Results for crystals that contain sulfur: Sommerfeld coefficient, quasiparticle mass enhancement and maximum instantaneous d-shell moment

The table lists the Sommerfeld coefficient, quasiparticle mass enhancement and maximum instantaneous d-shell moment of 7 crystals that contain sulfur, calculated with PBEsol+DMFT in w2dynamics 1.1.5 on the bands of Quantum ESPRESSO 7.5. The calculations use geometries relaxed earlier with r2SCAN. The DMFT results are for the paramagnetic state at 600 K.

| crystal | Sommerfeld coefficient γ (mJ/(K²·mol of atoms)) | mass enhancement | max. instantaneous moment of a d shell (μB) |
|---|---|---|---|
| Zr2V2SeS7 (Cm) | 5.33 | 1.909 | 1.93 |
| VZnCu2S4 (I-4) | 4.28 | 2.397 | 2.08 |
| Ba6Ni5S15 (R32) | 1.84 | 1.196 | 1.08 |
| CaPdS2O (Cmcm) | 1.83 | 1.174 | 0.96 |
| SrPdS2O (Cmcm) | 1.69 | 1.139 | 0.96 |
| Nb2SeS (Pmm2) | 1.64 | 1.121 | 1.73 |
| BaPdS2O (Cmcm) | 1.49 | 1.099 | 0.96 |

Splitting the table, the 3 crystals that contain palladium give a mean maximum instantaneous d-shell moment of 0.96 μB and the others a mean of 1.71 μB. In general, a larger maximum instantaneous d-shell moment goes with a larger quasiparticle mass enhancement in this table. Nb2SeS is an exception to this: its maximum instantaneous d-shell moment is larger than that of CaPdS2O (1.73 μB against 0.96 μB), yet its quasiparticle mass enhancement is smaller (1.121 against 1.174).